## Values of distance to the site's neighbours, maximum atomic spin moment and density of states near the Fermi level for point defects in crystals that contain iron

Each row holds one of 16 point defects in crystals that contain iron. The columns give distance to the site's neighbours, maximum atomic spin moment and density of states near the Fermi level. The values come from calculations with PBEsol in the unnamed code.

```
crystal,crystal structure,defect,mean distance to neighbours (Å),max. spin moment of an atom (μB),DOS within 0.4 eV of the Fermi level (states/eV per atom)
Fe3Co5Pd2,P3m1,16.7% Al,2.555,2.69,1.199
FeCoNi,Imm2,"Pt-doped, cell of 27 atoms",2.533,2.59,1.171
MnFe3Ni2Pt2,Pmmm,"Pd-doped, cell of 32 atoms",2.596,3.00,1.103
FeCo2Si,Heusler,"Sn-doped, cell of 32 atoms",2.526,2.75,1.069
Fe7Co4Ni3,P4/mmm,7.14% Zn,2.604,2.75,0.984
Fe4Ni7Pt5,Cmm2,10% Ir,2.572,3.03,0.951
FeNi,Fmmm,12.5% Cu,2.485,2.58,0.934
Fe3Ni4Pd3Pt2,P2/m,"Au-doped, cell of 24 atoms",2.654,3.09,0.930
Fe2Co3Ni3,Fmmm,8.33% Al,2.499,2.64,0.916
Fe2Co3Ge,P-3m1,"Cr-doped, cell of 36 atoms",2.488,2.81,0.904
Fe2CoNi5,Pmmm,"Cr-doped, cell of 32 atoms",2.466,2.81,0.895
MnFeNi6,Fm-3m,"Co-doped, cell of 32 atoms",2.471,3.06,0.877
Fe2B,I4/mcm,"Ni-doped, cell of 24 atoms",2.457,1.88,0.844
FeNiP,P-62m,16.7% As,2.322,1.31,0.652
FeNiB2,I-4m2,25% Cu,2.234,0.62,0.536
FeGe2,I4/mcm,"Mn-doped, cell of 24 atoms",2.494,1.25,0.531
```

Crystals with a larger distance to the site's neighbours mostly have a higher density of states near the Fermi level as well. The rule has exceptions. The tendency fails for Au-doped Fe3Ni4Pd3Pt2 and Pt-doped FeCoNi. The distance to the site's neighbours is 2.654 Å for Au-doped Fe3Ni4Pd3Pt2 and 2.533 Å for Pt-doped FeCoNi. The density of states near the Fermi level is 0.930 states/eV per atom for Au-doped Fe3Ni4Pd3Pt2 and 1.171 states/eV per atom for Pt-doped FeCoNi, so that of Au-doped Fe3Ni4Pd3Pt2 is lower. The mean density of states near the Fermi level is 1.020 states/eV per atom for crystals that contain cobalt. There are 7 of them. The remaining crystals average 0.818 states/eV per atom. For Fe2Co3Ni3 with 8.33% Al the distance to the site's neighbours is 2.499 Å, close to the 2.494 Å of Mn-doped FeGe2. The density of states near the Fermi level of Fe2Co3Ni3 with 8.33% Al, 0.916 states/eV per atom, differs clearly from the 0.531 states/eV per atom of Mn-doped FeGe2. The density of states near the Fermi level is highest for Fe3Co5Pd2 with 16.7% Al (1.199 states/eV per atom). It is lowest for Mn-doped FeGe2 (0.531 states/eV per atom).